Values of volume per atom, formation energy and density were computed with rVV10 in the unnamed code for 8 crystals of space group R3m. They are listed below. The mean atomic mass is not a result of the calculations. It follows directly from the chemical formula.

```
crystal	volume per atom (Å³)	formation energy (eV/atom)	mean atomic mass (u)	density (g/cm³)
ScInGeS4	22.672	-1.04	51.5	3.8
NbSeS	21.485	-0.98	68.0	5.3
GeSn4C3	19.771	0.75	72.9	6.1
YSnPBr	28.878	-1.01	79.6	4.6
Ge2BiSbSe5	27.553	-0.27	96.8	5.8
SrSnTeSe2	31.021	-0.78	98.4	5.3
CdSnTeSe2	27.675	-0.26	103.3	6.2
GaGeSbTe4	30.099	-0.03	110.6	6.1
```

For most crystals in the table, a higher formation energy corresponds to a higher density. This does not hold for GeSn4C3 and CdSnTeSe2: GeSn4C3 has the higher formation energy of the two, 0.75 eV/atom compared with −0.26 eV/atom, while its density of 6.1 g/cm³ is lower than the 6.2 g/cm³ of CdSnTeSe2. The density is highest for CdSnTeSe2 (6.2 g/cm³) and lowest for ScInGeS4 (3.8 g/cm³). Averaged over the 3 crystals that contain tellurium, the density is 5.9 g/cm³, compared with 5.1 g/cm³ for the remaining crystals.